## Calculated Debye temperature, bulk modulus and shear modulus for crystals of three elements

Using UPET at the PET-OMat-S level, we computed the Debye temperature, bulk modulus and shear modulus of 15 crystals of three elements. The table collects these results.

| crystal | structure | elastic Debye temperature (K) | bulk modulus (GPa) | shear modulus (GPa) |
|---|---|---|---|---|
| Na7Ag2P3 | C2/m | 200.3 | 17 | 7 |
| LiInS2 | I-42d | 267.4 | 37 | 17 |
| Cd3Te2Se | Imm2 | 165.1 | 37 | 14 |
| Zn2PbN2 | P2/m | 304.6 | 58 | 42 |
| SiGe4C | Cm | 331.5 | 62 | 34 |
| Cu2AuSn3 | P-3m1 | 203.1 | 75 | 25 |
| Ge2Sn5C3 | Imm2 | 316.9 | 75 | 43 |
| MnPtS2 | C2/m | 213.1 | 76 | 20 |
| Tl2MoO6 | P-31m | 359.8 | 145 | 54 |
| MnNi2Pt | R-3m | 345.0 | 155 | 70 |
| Ti3IrSi4 | Pm | 447.3 | 157 | 69 |
| NiWP2 | P-3m1 | 447.5 | 185 | 96 |
| TiTaMo | Imma | 327.7 | 197 | 67 |
| HfV3O8 | Immm | 637.0 | 217 | 105 |
| Zr3TaC4 | R-3m | 645.4 | 238 | 173 |

Crystals with a higher Debye temperature mostly have a higher shear modulus as well, although this is a tendency rather than a strict rule. A counterexample is found in LiInS2 and Cu2AuSn3: 267.4 K against 203.1 K in Debye temperature, so LiInS2 has the higher Debye temperature, but 17 GPa against 25 GPa in shear modulus, so its shear modulus is lower. HfV3O8 (637.0 K) and Zr3TaC4 (645.4 K) are close in Debye temperature, yet they stand well apart in shear modulus, at 105 GPa and 173 GPa. Of the crystals in the table, Zr3TaC4 has the highest shear modulus, 173 GPa, and Na7Ag2P3 has the lowest, 7 GPa.